### Table: density, mean nearest-neighbour distance and formation energy of crystals of space group P-6m2 that contain platinum

Below: density, mean nearest-neighbour distance and formation energy for 12 crystals of space group P-6m2 that contain platinum, as calculated with PBEsol in VASP.

| crystal | density (g/cm³) | mean nearest-neighbour distance (Å) | formation energy (eV/atom) |
|---|---|---|---|
| ZrCo6PtGe5 | 9.93 | 2.438 | -0.318 |
| NiCu6Pt | 11.18 | 2.527 | -0.034 |
| Cu6AgPt | 11.35 | 2.562 | -0.034 |
| Co4PtGe | 11.70 | 2.378 | 0.004 |
| GaCo2Pt2Ge | 13.40 | 2.490 | -0.221 |
| SrPdPt4 | 14.82 | 2.746 | -0.502 |
| YFePt4 | 14.90 | 2.682 | -0.525 |
| V3Pt2Re3 | 16.23 | 2.637 | -0.237 |
| Mn3Pt2W3 | 16.74 | 2.587 | -0.050 |
| Pt4GeSn | 16.77 | 2.638 | -0.261 |
| NbPt6Mo | 18.58 | 2.718 | -0.472 |
| NiPtIr6 | 21.04 | 2.675 | 0.154 |

Crystals with a larger mean nearest-neighbour distance mostly had a higher density as well. SrPdPt4 and Pt4GeSn were one exception. Although SrPdPt4 had the larger mean nearest-neighbour distance (2.746 Å, against 2.638 Å for Pt4GeSn), its density of 14.82 g/cm³ was lower than the 16.77 g/cm³ of Pt4GeSn. YFePt4 and NiPtIr6 had nearly the same mean nearest-neighbour distance (2.682 Å and 2.675 Å) but clearly different values of density (14.90 g/cm³ and 21.04 g/cm³).